### Density and lattice parameter a of crystals of space group R3m that contain nitrogen

For 8 crystals of space group R3m that contain nitrogen, the density and lattice parameter a were calculated with MACE-MPA-0+D3(BJ) using MACE. The results are collected in the following table.

```json
[
  {"crystal": "MgSiN2", "density (g/cm³)": 3.1, "a (Å)": 3.0706},
  {"crystal": "YSc3AlN5", "density (g/cm³)": 4.7, "a (Å)": 3.1777},
  {"crystal": "Al2Ga3N5", "density (g/cm³)": 5.0, "a (Å)": 3.1450},
  {"crystal": "YSc3GaN5", "density (g/cm³)": 5.3, "a (Å)": 3.2083},
  {"crystal": "MgZnBrN", "density (g/cm³)": 5.3, "a (Å)": 3.3430},
  {"crystal": "YSc3InN5", "density (g/cm³)": 5.6, "a (Å)": 3.2673},
  {"crystal": "In2PN", "density (g/cm³)": 5.6, "a (Å)": 3.8438},
  {"crystal": "ZnGeN2", "density (g/cm³)": 5.8, "a (Å)": 3.1960}
]
```

The density and the lattice parameter a show a broad tendency to go together. Crystals with a higher density mostly also have a larger lattice parameter a. A counterexample is provided by ZnGeN2 and MgZnBrN. The former has the higher density, 5.8 g/cm³ as opposed to 5.3 g/cm³, but the smaller lattice parameter a, 3.1960 Å as opposed to 3.3430 Å. The crystals In2PN and MgSiN2 mark the two ends of the range in lattice parameter a, with 3.8438 Å and 3.0706 Å, respectively. The sequence YSc3AlN5 3.1777 Å, YSc3GaN5 3.2083 Å, YSc3InN5 3.2673 Å follows one element down its group while the other elements stay the same. Over this sequence the lattice parameter a goes up at each step.